## A table of change in volume per atom and distance to the site's neighbours for point defects in crystals that contain silver

All the values in the table below come from calculations, not measurements: MACE-MPA-0 in MACE 0.3.16 was used to work out the change in volume per atom and distance to the site's neighbours of 9 point defects in crystals that contain silver.

| crystal | crystal structure | defect | change in volume (%) | mean distance to neighbours (Å) |
|---|---|---|---|---|
| AlAgHg2S4 | I-42m | Zn-doped, cell of 40 atoms | -0.7 | 2.42 |
| AgPt3 | Cu3Au type | 16.7% Ga | -0.4 | 2.82 |
| AgBr | wurtzite | Te-doped, cell of 48 atoms | 0.2 | 2.68 |
| CrAgO2 | R-3m | Hg-doped, cell of 28 atoms | 0.4 | 2.19 |
| Zr2Ag | I4/mmm | 20% In | 1.0 | 3.13 |
| Ag3SbS3 | R3c | Mg-doped, cell of 28 atoms | 1.4 | 2.38 |
| LiAgF2 | P3m1 | Cd-doped, cell of 36 atoms | 1.6 | 2.20 |
| ZnAg6Si | Pmm2 | In-doped, cell of 32 atoms | 1.7 | 2.97 |
| ZnAg2SiS4 | Pc | Cd-doped, cell of 32 atoms | 1.7 | 2.55 |

In this table, the change in volume per atom and the distance to the site's neighbours show no clear relation to each other. The largest distance to the site's neighbours in this table is that of Zr2Ag with 20% In, 3.13 Å, while the smallest is that of Hg-doped CrAgO2, 2.19 Å.